Crystals with the wurtzite structure compared by lattice parameter c, mean nearest-neighbour distance, minimum optical phonon frequency and elastic constant C44

Calculated values of lattice parameter c, mean nearest-neighbour distance, minimum optical phonon frequency and elastic constant C44 for 11 crystals with the wurtzite structure follow. All runs used PET-OMat-S in UPET.

| crystal | c (Å) | mean nearest-neighbour distance (Å) | min. optical phonon at Γ (cm⁻¹) | C44 (GPa) |
|---|---|---|---|---|
| BN | 4.22 | 1.566 | 456.4 | 320.72 |
| CuO | 5.34 | 1.949 | 63.4 | 14.84 |
| GaN | 5.24 | 1.967 | 146.2 | 103.08 |
| MgO | 5.13 | 1.993 | 185.2 | 57.90 |
| ZnS | 6.31 | 2.359 | 75.1 | 30.06 |
| GaP | 6.40 | 2.383 | 69.9 | 39.50 |
| AlAs | 6.64 | 2.480 | 73.1 | 34.45 |
| GaAs | 6.68 | 2.489 | 52.4 | 31.94 |
| InP | 6.90 | 2.578 | 53.0 | 26.95 |
| ZnTe | 7.17 | 2.677 | 37.8 | 17.46 |
| GaSb | 7.20 | 2.689 | 39.8 | 23.81 |

The highest elastic constant C44 belongs to BN, the lowest to CuO. As a rule, a higher elastic constant C44 goes with a higher minimum optical phonon frequency in this table.

GaP runs against this: its elastic constant C44 is higher than that of ZnS (39.50 GPa against 30.06 GPa), but its minimum optical phonon frequency is lower (69.9 cm⁻¹ against 75.1 cm⁻¹). The tendency also fails for GaAs and CuO. Although the elastic constant C44 of GaAs is higher (31.94 GPa against 14.84 GPa), its minimum optical phonon frequency is lower (52.4 cm⁻¹ against 63.4 cm⁻¹ for CuO).